Here we turn to 9 crystals that contain zirconium. Their elastic constant C11 and heat capacity at 300 K, as listed in the table, come from calculations with PBEsol performed in VASP.

```
crystal	C11 (GPa)	isobaric heat capacity at 300 K (J/(K·mol of atoms))
ZrWC2 (P-6m2)	550.36	18.2
Zr2HfN3 (I4/mmm)	486.13	20.0
ZrTaN2 (P-3m1)	517.40	20.3
ZrNbC (R3m)	303.34	20.5
ZrSiO (P4/nmm)	337.43	21.2
ZrCo2Si2 (I4/mmm)	329.51	21.7
ZrPd2Si2 (I4/mmm)	221.51	23.2
ZrAg (P4/nmm)	163.01	24.7
ZrAu2 (I4/mmm)	179.66	25.1
```

The highest heat capacity at 300 K in the table, 25.1 J/(K·mol of atoms), belongs to ZrAu2, whereas ZrWC2 has the lowest, 18.2 J/(K·mol of atoms). A higher heat capacity at 300 K generally goes along with a lower elastic constant C11 in this table. The tendency is not without exceptions. Thus ZrTaN2 has a higher heat capacity at 300 K than Zr2HfN3 (20.3 J/(K·mol of atoms) against 20.0 J/(K·mol of atoms)), yet its elastic constant C11 is higher: 517.40 GPa compared with 486.13 GPa.